# Calculated mean nearest-neighbour distance and density for crystals of space group R-3m

The mean nearest-neighbour distance and density below were calculated for 9 crystals of space group R-3m with CHGNet 0.3.0+D3(BJ), using the chgnet package. The mean atomic mass column is derived from the formula, not computed.

\begin{tabular}{lrrr}
\hline
crystal & mean nearest-neighbour distance (Å) & density (g/cm³) & mean atomic mass (u) \\
\hline
K2BrCl & 3.1805 & 2.4 & 48 \\
KNaF2 & 2.4503 & 2.6 & 25 \\
RbNaF2 & 2.5033 & 3.6 & 37 \\
CsNaF2 & 2.5935 & 4.2 & 48 \\
MgZnO2 & 2.1144 & 5.3 & 30 \\
CdI2 & 3.0035 & 5.7 & 122 \\
Sb2Te2Se & 2.9823 & 6.4 & 116 \\
InAlN2 & 2.1453 & 6.7 & 42 \\
Bi2Te2Se & 3.0529 & 7.9 & 150 \\
\hline
\end{tabular}

A higher mean atomic mass tends to go with a larger mean nearest-neighbour distance. CdI2 goes against this: its mean atomic mass is higher than that of K2BrCl (122 u against 48 u), yet its mean nearest-neighbour distance is smaller (3.0035 Å against 3.1805 Å). With one element replaced by the next in its group, the mean nearest-neighbour distance goes up each time: KNaF2 2.4503 Å, RbNaF2 2.5033 Å, CsNaF2 2.5935 Å. K2BrCl has the largest mean nearest-neighbour distance in the table, 3.1805 Å, and MgZnO2 the smallest mean nearest-neighbour distance, 2.1144 Å.